# Crystals of four elements: calculated density and degree of spin polarisation near the Fermi level

We calculated the density and degree of spin polarisation near the Fermi level of 8 crystals of four elements with PBEsol in VASP. The results are collected in the table.

<table>
<tr><th>crystal</th><th>density (g/cm³)</th><th>degree of spin polarisation (%)</th></tr>
<tr><td>TiFe2BiO6 (R3)</td><td>6.7</td><td>100.0</td></tr>
<tr><td>Sr2RuSnO6 (I4/m)</td><td>6.4</td><td>100.0</td></tr>
<tr><td>Ca2TiCrO6 (P4/mmm)</td><td>4.2</td><td>93.4</td></tr>
<tr><td>LaPrCF (R3m)</td><td>7.3</td><td>84.0</td></tr>
<tr><td>Y2MnNiPb2 (P-4m2)</td><td>8.8</td><td>43.3</td></tr>
<tr><td>Mn4Co4CN (P4/mmm)</td><td>7.8</td><td>26.5</td></tr>
<tr><td>Hf3Co3SiGe2 (P-62m)</td><td>11.3</td><td>11.4</td></tr>
<tr><td>HfCoNiSi2 (I-4m2)</td><td>8.9</td><td>10.0</td></tr>
</table>

The 3 crystals that contain cobalt have a mean degree of spin polarisation near the Fermi level of 16.0 %. For the others, the mean is 84.1 %. The density and the degree of spin polarisation near the Fermi level tend to run in opposite directions: a higher density usually comes with a lower degree of spin polarisation near the Fermi level. The tendency fails for TiFe2BiO6 and Ca2TiCrO6. Although TiFe2BiO6 has the higher density, 6.7 g/cm³ against 4.2 g/cm³, its degree of spin polarisation near the Fermi level of 100.0 % is higher than the 93.4 % of Ca2TiCrO6.